### Mean nearest-neighbour distance and bulk modulus of crystals that contain scandium

Each row is one of 9 crystals that contain scandium. The columns give the mean nearest-neighbour distance and bulk modulus. These are calculated values (PET-OMat-S+D3(BJ), UPET).

```
crystal    structure  mean nearest-neighbour distance (Å)  bulk modulus (GPa)
YSc3InN5          Cm                               2.2334                 184
YSc3InN5        I4mm                               2.2385                 184
YSc2In3N6         Cm                               2.2869                 178
Sc6AlInN8       C2/m                               2.1704                 205
ScAgI4          P2/m                               2.8990                  18
YScN2             C2                               2.2809                 176
Sc6Te7Se2       C2/m                               2.7410                  32
ScAlN2            C2                               2.0655                 230
Y2ScInN4        Cccm                               2.3306                 166
```

ScAgI4 has the lowest bulk modulus of all entries. ScAlN2 has the highest bulk modulus. Compare the mean nearest-neighbour distance and bulk modulus columns. Mostly, where the mean nearest-neighbour distance is larger, the bulk modulus is lower.

The trend is not strict. For YSc2In3N6 the mean nearest-neighbour distance is 2.2869 Å, for YScN2 it is 2.2809 Å. So YSc2In3N6 has the larger mean nearest-neighbour distance. But the bulk modulus of YSc2In3N6 (178 GPa) is higher than that of YScN2 (176 GPa). 5 crystals in the table contain indium. Their mean bulk modulus is 183 GPa. For the others, the mean is 114 GPa.

Keep in mind that some of these crystals exist only on paper. Calculations like these cannot tell whether all of them can be made.